The distance to the site's neighbours and change in volume per atom below were calculated for 10 vanadium-doped crystals that contain cobalt with PET-OMat-S, using UPET.

| crystal | crystal structure | defect | mean distance to neighbours (Å) | change in volume (%) |
|---|---|---|---|---|
| LiMnCoO4 | Imma | V-doped, cell of 28 atoms | 1.96 | 0.68 |
| FeCo | CsCl type | V-doped, cell of 32 atoms | 2.47 | 0.40 |
| Co | hcp | V-doped, cell of 36 atoms | 2.50 | 0.25 |
| Mn2CoNi9 | P4/mmm | V-doped, cell of 48 atoms | 2.50 | -0.08 |
| NbCo2 | cubic Laves | V-doped, cell of 24 atoms | 2.78 | -0.88 |
| CoMoSi | half-Heusler | V-doped, cell of 24 atoms | 2.37 | -0.94 |
| TaAlCo2 | Heusler | V-doped, cell of 32 atoms | 2.53 | -1.02 |
| TaCo2 | cubic Laves | V-doped, cell of 24 atoms | 2.78 | -1.03 |
| TiNbCo4 | F-43m | V-doped, cell of 24 atoms | 2.76 | -1.04 |
| ZrCo2Si2 | I4/mmm | V-doped, cell of 25 atoms | 2.95 | -1.49 |

As change in volume per atom rises, distance to the site's neighbours mostly falls. Against this tendency, the change in volume per atom of V-doped Co exceeds that of V-doped CoMoSi (0.25 % against -0.94 %), while its distance to the site's neighbours is larger: 2.50 Å against 2.37 Å.

Another exception: V-doped NbCo2 has a larger change in volume per atom than V-doped TaAlCo2 (-0.88 % against -1.02 %) and still a larger distance to the site's neighbours (2.78 Å against 2.53 Å). The distance to the site's neighbours is largest for V-doped ZrCo2Si2, at 2.95 Å, and smallest for V-doped LiMnCoO4, at 1.96 Å.